What follows is a table of 9 point defects in crystals that contain tungsten. The substitution energy and distance to the site's neighbours in it were calculated at the PET-OMat-S level with UPET.

| crystal | crystal structure | defect | substitution energy (eV) | mean distance to neighbours (Å) |
|---|---|---|---|---|
| VWN2 | Pmm2 | Nb-doped, cell of 32 atoms | 0.5 | 2.185 |
| WSiGe | P4/nmm | Ni-doped, cell of 24 atoms | 1.4 | 2.625 |
| TaWMo | I4mm | Zr-doped, cell of 27 atoms | 0.5 | 3.005 |
| Hf2TaWC3 | R3m | Zr-doped, cell of 28 atoms | -0.2 | 2.295 |
| Zr2W2C3 | R3m | Fe-doped, cell of 28 atoms | 0.9 | 2.002 |
| WSi2 | I4/mmm | As-doped, cell of 27 atoms | 1.2 | 2.663 |
| NbWS4 | – | Sc-doped, sheet, cell of 36 atoms | 0.4 | 2.553 |
| W4MoSi10 | Fmmm | Re-doped, cell of 45 atoms | -0.1 | 2.626 |
| W2Si3Ge | I4_1md | Ga-doped, cell of 24 atoms | 0.5 | 2.685 |

Sorting by distance to the site's neighbours doesn't put the substitution energy values in any recognisable order for this table. Although Ni-doped WSiGe and Re-doped W4MoSi10 nearly match in distance to the site's neighbours (2.625 Å, 2.626 Å), their substitution energy values of 1.4 eV and -0.1 eV are clearly apart. The substitution energy ranges from -0.2 eV for Zr-doped Hf2TaWC3 up to 1.4 eV for Ni-doped WSiGe. The defect energies are for neutral defects, with atoms taken from or given to the pure elements.